Table of elastic constant C11, Young's modulus and lattice parameter a for crystals of space group P4_2/nmc

For 8 crystals of space group P4_2/nmc, the elastic constant C11, Young's modulus and lattice parameter a were calculated with r2SCAN+D3(BJ) using the unnamed plane-wave code, and the results are collected below.

```
crystal  C11 (GPa)  Young's modulus (GPa)  a (Å)
HgI2            31                  14.32  4.419
CdI2            31                  14.74  4.400
MgI2            32                  14.88  4.336
CuI2            38                  19.49  3.960
ZnI2            49                  21.86  4.152
SnS2           106                  37.43  3.758
GeS2           156                  48.43  3.474
SiS2           191                  56.51  3.358
```

Averaged over the 3 crystals that contain sulfur, the elastic constant C11 is 151 GPa, against 36 GPa for the rest. Crystals with a higher Young's modulus tend to have a higher elastic constant C11 as well.